# Crystals of three elements: calculated volume per atom and density

For 12 crystals of three elements, the volume per atom and density given below were obtained from MACE-MPA-0+D3(BJ) calculations performed in MACE. Unlike the other quantities, the mean atomic mass is obtained from the formula rather than from the calculations.

| crystal | mean atomic mass (u) | volume per atom (Å³) | density (g/cm³) |
|---|---|---|---|
| BaLiF3 (cubic perovskite) | 40 | 12.830 | 5.210 |
| As3H5O10 (P-1) | 22 | 10.720 | 3.354 |
| Sb4Te3S3 (R3m) | 97 | 27.542 | 5.824 |
| Mg3TeO6 (R-3) | 30 | 11.073 | 4.447 |
| AlGaS3 (Pmn2_1) | 39 | 22.582 | 2.837 |
| Al2InSb3 (Imm2) | 89 | 30.628 | 4.826 |
| LuTaO4 (P-4m2) | 70 | 10.931 | 10.632 |
| CdHg2Te3 (P3m1) | 149 | 35.264 | 7.035 |
| ZnCd2Se3 (I-4m2) | 88 | 26.735 | 5.457 |
| Sb2SeS2 (Pnma) | 77 | 25.134 | 5.109 |
| AlBiO3 (R-3) | 57 | 13.942 | 6.764 |
| Hg5Se2S3 (R3m) | 126 | 27.467 | 7.600 |

With 10.632 g/cm³, LuTaO4 shows the highest density of the crystals listed, whereas AlGaS3 shows the lowest density, 2.837 g/cm³. Crystals with a higher density tend to have a higher mean atomic mass. Comparing LuTaO4 with Sb4Te3S3 gives a counterexample. The density of LuTaO4 (10.632 g/cm³) exceeds that of Sb4Te3S3 (5.824 g/cm³), while the mean atomic mass of LuTaO4 (70 u) is lower than that of Sb4Te3S3 (97 u). The lower density of Sb4Te3S3 relative to LuTaO4, despite its heavier atoms, follows entirely from its volume per atom, 27.542 Å³ compared with 10.931 Å³.